I calculated the minimum direct gap and effective hole mass of 9 crystals that contain nitrogen with PBEsol+D3(BJ), using GPAW 26.7.0, and put the results in the table below. Before these calculations, the geometries had already been relaxed with PBEsol. I didn't compute the mean atomic mass. It is simply worked out from the formula.

| crystal | minimum direct gap (eV) | hole mass (mₑ) | mean atomic mass (u) |
|---|---|---|---|
| InAlN2 (P3m1) | 0.93 | 0.40 | 42 |
| AlGaInN3 (Imm2) | 1.19 | 0.38 | 42 |
| Ge2N2O (Imm2) | 3.12 | 1.35 | 38 |
| GaAlN2 (Cm) | 2.98 | 0.59 | 31 |
| ZnSiN2 (R-3m) | 2.80 | 0.67 | 30 |
| Al2GaN3 (Immm) | 2.84 | 0.73 | 28 |
| AlBN2 (P3m1) | 4.99 | 0.81 | 16 |
| NaN3 (C2/m) | 4.33 | 2.29 | 16 |
| NaLiH4N2 (Fdd2) | 2.19 | 1.16 | 8 |

I see a tendency for a larger effective hole mass to come with a larger minimum direct gap, with a few entries that don't follow it. It doesn't hold for every pair. For NaLiH4N2 I get an effective hole mass of 1.16 mₑ and a minimum direct gap of 2.19 eV, for GaAlN2 an effective hole mass of 0.59 mₑ and a minimum direct gap of 2.98 eV, so NaLiH4N2 has the larger effective hole mass but its minimum direct gap is smaller.